**Table of formation energies for crystals of space group P-6m2 that contain nitrogen**

Here are 9 crystals of space group P-6m2 that contain nitrogen with their formation energies. The values come from r2SCAN calculations run in VASP 6.6.1. Mean atomic mass comes from the formula alone, not from the calculations.

```
crystal,mean atomic mass (u),formation energy (eV/atom)
HfTa5N6,97,-1.362
Ta3Nb5N8,70,-1.372
TiNbN2,42,-1.497
HfVN2,64,-1.470
HfNbN2,75,-1.620
Ta7NbN8,92,-1.268
ZnMoN2,47,-0.107
HfTaN2,97,-1.586
Zr3NbN4,53,-1.769
```

Sorting by formation energy tells little about mean atomic mass. The two look unrelated in this set. Of all the crystals here, Zr3NbN4 has the lowest formation energy, -1.769 eV/atom, and ZnMoN2 the highest, -0.107 eV/atom. The series HfVN2 -1.470 eV/atom, HfNbN2 -1.620 eV/atom, HfTaN2 -1.586 eV/atom swaps one element for the next one down the group, but the formation energy follows no steady trend.